We calculated the volume per atom, density and band gap of 8 crystals that contain antimony with revPBE+D3(BJ), running the calculations in CP2K 2026.2. The table gathers the results. The mean atomic mass is listed for convenience. It is taken from the formula, not from the calculations. Keep in mind that revPBE+D3(BJ) tends to give band gaps that are smaller than measured values.

```
crystal      structure  mean atomic mass (u)  volume per atom (Å³)  density (g/cm³)  band gap (eV)
AuSbS2            P4mm                 95.71                20.951              7.6            0.0
Na3SbS3            R3c                 40.99                21.609              3.1            2.5
AlSb         rock salt                 74.37                22.410              5.5            0.0
In5Cu3Sn3Sb       Amm2                103.55                23.312              7.4            0.0
Ca4BiSbO          I4mm                 72.44                25.334              4.7            0.8
GaAlSb2          P-4m2                 85.06                28.464              5.0            0.6
Sb8Te9            R-3m                124.85                30.767              6.7            0.0
AlIn2Sb3          P3m1                103.65                32.451              5.3            0.3
```

A crystal with a higher density will, more often than not, have a smaller band gap.